Band gap and maximum atomic spin moment computed for crystals of space group I-4m2 that contain oxygen

The table lists band gap and maximum atomic spin moment for 9 crystals of space group I-4m2 that contain oxygen, calculated with r2SCAN in the unnamed code. Structures were relaxed beforehand with PBE. Mean atomic mass comes from the formula, not from the calculations.

```
crystal   band gap (eV)  mean atomic mass (u)  max. spin moment of an atom (μB)
GdV2BiO8          3.130                  49.7                             6.894
GdErV2O8          0.000                  46.2                             6.881
FeSbO4            2.316                  40.3                             3.863
TaFeO4            2.025                  50.1                             3.840
NbFeO4            1.501                  35.5                             3.830
VFeO4             0.000                  28.5                             3.666
TiVO4             0.000                  27.1                             0.857
TiTaO4            0.000                  48.8                             0.540
TiNbO4            0.000                  34.1                             0.400
```

Crystals with a larger maximum atomic spin moment mostly have a larger band gap as well. Counterexample: GdErV2O8, maximum atomic spin moment 6.881 μB, band gap 0.000 eV, against NbFeO4, maximum atomic spin moment 3.830 μB, band gap 1.501 eV. The maximum atomic spin moment is larger for GdErV2O8, the band gap smaller. The 3 crystals that contain titanium have a mean maximum atomic spin moment of 0.599 μB, the others one of 4.829 μB. A pair close in maximum atomic spin moment is GdV2BiO8 and GdErV2O8 (6.894 μB, 6.881 μB). Their band gaps are 3.130 eV and 0.000 eV.